## Results for crystals of space group R3m: transverse speed of sound, density, volume per atom and formation energy

We calculate the transverse speed of sound, density, volume per atom and formation energy of 7 crystals of space group R3m with SG4, using VASP 6.6.1, and collect the values in the table below.

| crystal | transverse speed of sound (km/s) | density (g/cm³) | volume per atom (Å³) | formation energy (eV/atom) |
|---|---|---|---|---|
| Ga2In5N7 | 2.904 | 6.740 | 14.28 | -0.04 |
| AlTlAsP | 2.335 | 5.669 | 24.70 | -0.06 |
| Ga2In5As7 | 2.223 | 5.529 | 26.56 | -0.16 |
| Ga2In5Sb7 | 1.907 | 5.661 | 32.81 | -0.01 |
| GaHgSbSe | 1.808 | 6.841 | 28.58 | -0.17 |
| InCdAsTe | 1.785 | 5.753 | 31.01 | -0.20 |
| GaHgSbTe | 1.726 | 6.907 | 31.24 | -0.09 |

Crystals with a higher transverse speed of sound mostly have a smaller volume per atom. Ga2In5Sb7 departs from this tendency: its transverse speed of sound is higher than that of InCdAsTe (1.907 km/s against 1.785 km/s), yet its volume per atom is larger (32.81 Å³ against 31.01 Å³).

Ga2In5N7 has the highest transverse speed of sound in the table, at 2.904 km/s, and GaHgSbTe the lowest, at 1.726 km/s. Among the 3 crystals that contain antimony, the mean transverse speed of sound is 1.814 km/s, against 2.312 km/s for all other entries.